The table below lists the band gaps of 8 crystals that contain bismuth, calculated with PW91 in Quantum ESPRESSO. I should mention that the geometries were relaxed with r2SCAN before these calculations were done. The mean atomic mass is given by the formula alone, so it is not a calculated result.

```
crystal            band gap (eV)  mean atomic mass (u)
Bi5Sb3Se12 (Pm)              0.9                   118
TaNbBi2 (Cm)                 0.0                   173
Cd4Bi6ICl (C2)               0.3                   155
Ba2BiSbO6 (Fm-3m)            1.8                    70
AuHg2Bi (F-43m)              0.0                   202
Ba2BiSbO6 (R-3)              1.9                    70
Ba2BiSbO6 (C2/m)             1.9                    70
Bi5Sb3Te12 (Pm)              0.5                   147
```

Crystals with a larger band gap mostly have a lower mean atomic mass. If you separate the 3 crystals that contain oxygen from the others, the mean band gap comes to 1.9 eV for them and 0.3 eV for the rest.